## Table of outward shift of the neighbours and maximum shift of a host atom for point defects in crystals that contain gallium

For this report I calculated the outward shift of the neighbours and maximum shift of a host atom of 13 point defects in crystals that contain gallium with PET-OMat-S, using UPET, and the results are collected in the table.

| crystal | crystal structure | defect | mean outward shift of neighbours (Å) | max. shift of a host atom (Å) |
|---|---|---|---|---|
| Ga2TeS2 | I4_1md | S vacancy, cell of 29 atoms | 0.039 | 1.005 |
| GaTe | – | Te-on-Ga antisite, sheet, cell of 36 atoms | 0.309 | 0.795 |
| AlGa3B2P6 | Cm | Ga vacancy (site 1 of 2), cell of 35 atoms | -0.297 | 0.661 |
| GaInAsP | Cm | P vacancy (site 1 of 3), cell of 23 atoms | -0.118 | 0.430 |
| Al4GaAs5 | Imm2 | As vacancy (next to 3 Al and 1 Ga), cell of 29 atoms | -0.186 | 0.331 |
| Ga4InSbP4 | R3m | Ga vacancy (site 3 of 4), cell of 29 atoms | -0.040 | 0.200 |
| Ga3InN4 | P3m1 | N vacancy (site 1 of 4), cell of 31 atoms | -0.053 | 0.195 |
| AlGaIn2S6 | R3 | Al-on-In antisite (site 2 of 2), cell of 30 atoms | -0.140 | 0.174 |
| AlGa | Pm | Ga vacancy (next to 5 Al and 7 Ga), cell of 31 atoms | -0.068 | 0.166 |
| Ga2AsP | R3m | As-on-Ga antisite (next to 3 As and 1 P), cell of 28 atoms | 0.119 | 0.159 |
| Al5GaN6 | Cm | N vacancy (site 6 of 6), cell of 35 atoms | -0.031 | 0.152 |
| GaAl3N4 | Pmc2_1 | N vacancy (site 1 of 4), cell of 31 atoms | -0.027 | 0.149 |
| Ga2InSbAs2 | Imm2 | Ga-on-In antisite, −1% biaxial strain in the (001) plane, cell of 30 atoms | -0.132 | 0.136 |

At the top of the range for maximum shift of a host atom is the S vacancy in Ga2TeS2 with 1.005 Å, and at the bottom is the Ga-on-In antisite in Ga2InSbAs2 with 0.136 Å. Comparing the outward shift of the neighbours with the maximum shift of a host atom, I did not see a consistent pattern in these crystals.